### Mean nearest-neighbour distance and formation energy across crystals that contain selenium

We calculate the mean nearest-neighbour distance and formation energy of 8 crystals that contain selenium with RPBE+D3, running GPAW 26.7.0, and collect the results in this table.

\begin{tabular}{lrr}
\hline
crystal & mean nearest-neighbour distance (Å) & formation energy (eV/atom) \\
\hline
GaSe (zinc blende) & 2.6698 & -0.2472 \\
GaSe (R3m) & 2.4764 & -0.6245 \\
InSe (zinc blende) & 2.8506 & -0.3062 \\
GaSe (P6\_3/mmc) & 2.4764 & -0.6245 \\
GaSe (rock salt) & 2.7577 & -0.4384 \\
GaSe (P6\_3mc) & 2.4764 & -0.6245 \\
InSe (R3m) & 2.6782 & -0.5659 \\
AlGaSe3 (Cc) & 2.3921 & -0.7533 \\
\hline
\end{tabular}

The mean nearest-neighbour distance ranges from 2.3921 Å for AlGaSe3 to 2.8506 Å for InSe (zinc blende). The data show a tendency for the formation energy to follow the mean nearest-neighbour distance, so crystals with a larger mean nearest-neighbour distance mostly show a higher formation energy. GaSe (rock salt) and GaSe (zinc blende) run against this tendency: GaSe (rock salt) has the larger mean nearest-neighbour distance (2.7577 Å against 2.6698 Å), yet its formation energy is lower (-0.4384 eV/atom against -0.2472 eV/atom). Nearly equal mean nearest-neighbour distances (2.6698 Å for GaSe (zinc blende), 2.6782 Å for InSe (R3m)) go with clearly different formation energies (-0.2472 eV/atom and -0.5659 eV/atom).